Band gap, ionisation energy, electron affinity and surface energy computed for films with (100) faces

Calculated band gap, ionisation energy, electron affinity and surface energy of 9 films with (100) faces (LDA, CP2K 2026.2).

| crystal | crystal structure | film | band gap (eV) | ionisation energy (eV) | electron affinity (eV) | surface energy (J/m²) |
|---|---|---|---|---|---|---|
| Al2O3(100) | C2/m | 11.6 Å | 4.6 | 7.16 | 2.56 | 0.93 |
| ZrO2(100) | P4_2/nmc | 3.6 Å | 3.5 | 6.44 | 2.97 | 1.22 |
| B3AsN2(100) | Imm2 | 7.1 Å | 1.4 | 5.83 | 4.48 | 0.83 |
| AlGaInN3(100) | P2_1 | 9.8 Å | 1.4 | 5.68 | 4.28 | 2.10 |
| GaAlP2(100) | P-4m2 | 13.4 Å | 0.8 | 5.60 | 4.76 | 1.07 |
| Sc2GeS4(100) | I-4m2 | 5.2 Å | 0.9 | 5.12 | 4.27 | 0.43 |
| Zn5TeS4(100) | I-4m2 | 5.8 Å | 1.2 | 5.07 | 3.87 | 0.60 |
| In3As2P(100) | C2 | 18.9 Å | 0.5 | 5.03 | 4.53 | 0.70 |
| SnPb2S3(100) | Immm | 8.3 Å | 0.9 | 4.64 | 3.77 | 0.40 |

The electron affinity ranges from 2.56 eV for Al2O3(100) to 4.76 eV for GaAlP2(100). Crystals with a larger electron affinity mostly have a smaller band gap. Compared with SnPb2S3(100), B3AsN2(100) has the larger electron affinity (4.48 eV against 3.77 eV), yet its band gap of 1.4 eV is larger than the 0.9 eV of SnPb2S3(100).